Point defects in crystals that contain iron: maximum atomic spin moment and density of states near the Fermi level

This table lists maximum atomic spin moment and density of states near the Fermi level for 7 point defects in crystals that contain iron. All values were calculated with PBEsol in VASP 6.6.1.

```
crystal     crystal structure                                             defect  max. spin moment of an atom (μB)  DOS within 0.4 eV of the Fermi level (states/eV per atom)
SrLaFe2O6                 R32                   B interstitial, cell of 41 atoms                               3.1                                                       0.40
FeNiB2                  I-4m2          B vacancy (site 2 of 2), cell of 31 atoms                               1.7                                                       0.50
MnFeP2                 Pmn2_1                 P-on-Mn antisite, cell of 32 atoms                               0.7                                                       0.58
NaFe4Sb12                Im-3                         Mn-doped, cell of 34 atoms                               2.5                                                       0.70
Fe                       R-3m  11.1% Co, +4.5% biaxial strain in the (111) plane                               2.4                                                       0.82
FeCo                CsCl type                         Mo-doped, cell of 32 atoms                               2.8                                                       0.99
MnFeCo3Ni3              P-4m2                                           8.33% Cu                               2.8                                                       1.17
```

The maximum atomic spin moment ranges from 0.7 μB for the P-on-Mn antisite in MnFeP2 to 3.1 μB for the B interstitial in SrLaFe2O6. The maximum atomic spin moments and the densities of states near the Fermi level in this table are not clearly related.